For 9 crystals of space group P6_3/mmc that contain tin, the table gives the volume per atom and density. These are calculated values, obtained with revTPSS in VASP 6.6.1. Keep in mind that the mean atomic mass is simply worked out from the formula and is not an output of the calculations.

```
crystal  mean atomic mass (u)  volume per atom (Å³)  density (g/cm³)
SnO2                     50.2                  29.2            2.859
Mg2Sn                    55.8                  22.7            4.087
Sn                      118.7                  35.2            5.595
Ti2Sn                    71.5                  17.7            6.694
Ga2Sn                    86.1                  20.8            6.885
Mn2Sn                    76.2                  15.4            8.232
Ni2Sn                    78.7                  13.4            9.745
Ni3Sn                    73.7                  12.4            9.876
Pt3Sn                   176.0                  16.1           18.127
```

Crystals with a higher density tend to have a smaller volume per atom, though the trend has exceptions. Pt3Sn runs against this trend. Its density is higher than that of Ni2Sn (18.127 g/cm³ against 9.745 g/cm³), yet its volume per atom is larger (16.1 Å³ against 13.4 Å³).

Although the atoms of Pt3Sn take up more room than those of Ni2Sn, they are heavier on average (176.0 u against 78.7 u). As density is mean atomic mass divided by volume per atom, this makes Pt3Sn the denser one. The volume per atom spans a range from 12.4 Å³ for Ni3Sn up to 35.2 Å³ for Sn, which mark the smallest and largest values in the set.